**Calculated outward shift of the neighbours and density of states near the Fermi level for point defects in crystals that contain tungsten**

The table below lists the outward shift of the neighbours and density of states near the Fermi level of 12 point defects in crystals that contain tungsten, calculated with PBE+D3(BJ) in VASP 6.6.1.

| crystal | crystal structure | defect | mean outward shift of neighbours (Å) | DOS within 0.4 eV of the Fermi level (states/eV per atom) |
|---|---|---|---|---|
| TiWTe2S2 | P-6m2 | Ti-on-Te antisite, cell of 24 atoms | -0.097 | 0.510 |
| NbW3Se8 | Pmm2 | Se vacancy (site 1 of 4), cell of 23 atoms | -0.065 | 0.311 |
| NbW3SeS7 | Pm | S vacancy (site 7 of 7), cell of 23 atoms | -0.050 | 0.214 |
| NbWMo2S8 | Pmm2 | S vacancy (next to 2 Mo and 1 Nb), cell of 23 atoms | -0.023 | 0.243 |
| NbW3Se4S4 | P3m1 | W vacancy (site 2 of 3), cell of 35 atoms | 0.002 | 0.376 |
| NbWSe3S | P3m1 | W vacancy, cell of 23 atoms | 0.021 | 0.696 |
| TaW3S8 | Pmm2 | W vacancy (site 2 of 3), cell of 23 atoms | 0.022 | 0.543 |
| TaWS4 | P-6m2 | Ta-on-W antisite, cell of 24 atoms | 0.026 | 0.436 |
| NbW2MoS8 | P3m1 | Nb-on-W antisite (site 2 of 2), cell of 36 atoms | 0.032 | 0.265 |
| TaWSeS3 | P3m1 | S-on-W antisite, cell of 24 atoms | 0.072 | 0.513 |
| TaWSe2S2 | P3m1 | Se-on-W antisite, cell of 24 atoms | 0.101 | 0.491 |
| TaW3Se8 | P-6m2 | Se-on-W antisite (site 2 of 2), cell of 36 atoms | 0.131 | 0.296 |

For this set of crystals, the density of states near the Fermi level neither rises nor falls consistently with the outward shift of the neighbours. The mean outward shift of the neighbours is 0.070 Å among the 5 crystals that contain tantalum and -0.026 Å among the remainder.